A table of crystals of space group I-42m: elastic constant C11, transverse speed of sound, bulk modulus and elastic constant C13

What follows is a set of 10 crystals of space group I-42m, with the elastic constant C11, transverse speed of sound, bulk modulus and elastic constant C13 of each worked out by calculation with PET-OMat-S in UPET.

| crystal | C11 (GPa) | transverse speed of sound (km/s) | bulk modulus (GPa) | C13 (GPa) |
|---|---|---|---|---|
| NaZn2AlTe4 | 46 | 1.664 | 33.6 | 28.0 |
| CoCu2SiTe4 | 64 | 1.762 | 49.2 | 41.1 |
| In2CdSnAs4 | 65 | 2.066 | 46.0 | 36.5 |
| InCd2CuS4 | 74 | 2.144 | 58.2 | 50.5 |
| In2CdSiAs4 | 79 | 2.335 | 53.5 | 41.8 |
| BeAl2SiAs4 | 113 | 3.527 | 70.2 | 48.9 |
| BeAl2SiP4 | 136 | 4.897 | 85.1 | 59.2 |
| Mg3BeO4 | 198 | 5.015 | 130.8 | 103.9 |
| B4AsP3 | 296 | 6.252 | 142.5 | 65.4 |
| BeAl2SiN4 | 317 | 6.663 | 203.7 | 144.2 |

Where the bulk modulus is higher, the elastic constant C11 is usually higher as well. The trend is not without exceptions. The bulk modulus of CoCu2SiTe4 is higher than that of In2CdSnAs4, 49.2 GPa compared with 46.0 GPa, but the elastic constant C11 of CoCu2SiTe4 is lower: 64 GPa against 65 GPa. The bulk modulus spans the range from 33.6 GPa for NaZn2AlTe4 to 203.7 GPa for BeAl2SiN4.

Not all of these crystals have necessarily been made, and calculations like these cannot show whether they can be. Some exist only in theory.